The phonon-limited hole mobility at 300 K, density and mean nearest-neighbour distance of 9 crystals of three elements appear in the table that follows. They come from calculations with r2SCAN+D3(BJ), carried out in VASP 6.6.1. The mobility also draws on other calculations: HSE06 bands from VASP, and GGA electron–phonon couplings from Quantum ESPRESSO.

| crystal | hole mobility at 300 K (cm²/(V s)) | density (g/cm³) | mean nearest-neighbour distance (Å) |
|---|---|---|---|
| MoSeS (R3m) | 206 | 6.025 | 2.445 |
| AlPS4 (I222) | 20 | 2.131 | 2.083 |
| ZrHfS4 (P-3m1) | 24 | 4.909 | 2.548 |
| Al2SeS (R3m) | 38 | 2.951 | 2.373 |
| Al2TeSe (R3m) | 109 | 3.863 | 2.544 |
| InH2N (P3m1) | 13 | 4.250 | 1.386 |
| ZrSeS (P3m1) | 70 | 4.591 | 2.604 |
| GaH2N (P3m1) | 16 | 3.502 | 1.293 |
| Ga2SeS (R3m) | 79 | 4.510 | 2.393 |

Looking down the phonon-limited hole mobility at 300 K column, the values run from 13 cm²/(V s) for InH2N up to 206 cm²/(V s) for MoSeS. As a general tendency, where the phonon-limited hole mobility at 300 K is higher, the mean nearest-neighbour distance is larger too. Compare MoSeS with ZrSeS. The phonon-limited hole mobility at 300 K of MoSeS is higher (206 cm²/(V s) against 70 cm²/(V s)), while its mean nearest-neighbour distance is smaller (2.445 Å against 2.604 Å). Of the crystals listed, 5 contain selenium. Their mean phonon-limited hole mobility at 300 K is 100 cm²/(V s), against 18 cm²/(V s) for the others.